**Computed elastic constant C33, bulk modulus, Young's modulus and elastic constant C44 across crystals that contain zirconium**

This table collects calculated elastic constant C33, bulk modulus, Young's modulus and elastic constant C44 for 13 crystals that contain zirconium, obtained with MACE-MPA-0 in MACE.

```
crystal              C33 (GPa)  bulk modulus (GPa)  Young's modulus (GPa)  C44 (GPa)
Zr2Hf2NbO10 (R-3m)      308.52                 251                 255.32      164.8
SrZrTeO2 (P4/mmm)       160.60                  91                  95.85       12.2
ZrWN2 (P-3m1)           500.56                 287                 287.77      115.0
ZrNbSnO6 (P3m1)         185.15                 143                 179.45       95.3
Zr2CrN (P6_3/mmc)       105.36                  73                 112.99       29.9
Zr10AlSnPb6 (P-31m)     172.11                 108                 152.66       56.4
Zr3HfSi4O4 (I4mm)       367.12                 187                 250.67       93.9
Li2ZrWO6 (R3)           211.36                 111                 179.60       79.1
ScZr3Al12 (P4mm)        187.73                 106                 182.60       76.3
ZrC (NiAs type)         397.71                 229                 351.91      129.5
SrZrAl2O6 (P-3m1)       286.30                 149                 137.02       94.8
Zr2TiVN4 (P4mm)         360.20                 230                 279.94       84.2
Ba3ZrSn2O9 (P4/mmm)     259.25                 137                 205.88       78.7
```

As a tendency, the Young's modulus grows with the elastic constant C33 across these crystals. SrZrAl2O6 has a higher elastic constant C33 than ScZr3Al12 (286.30 GPa against 187.73 GPa), yet its Young's modulus is lower: 137.02 GPa against 182.60 GPa. The highest Young's modulus in the table belongs to ZrC (351.91 GPa), the lowest to SrZrTeO2 (95.85 GPa).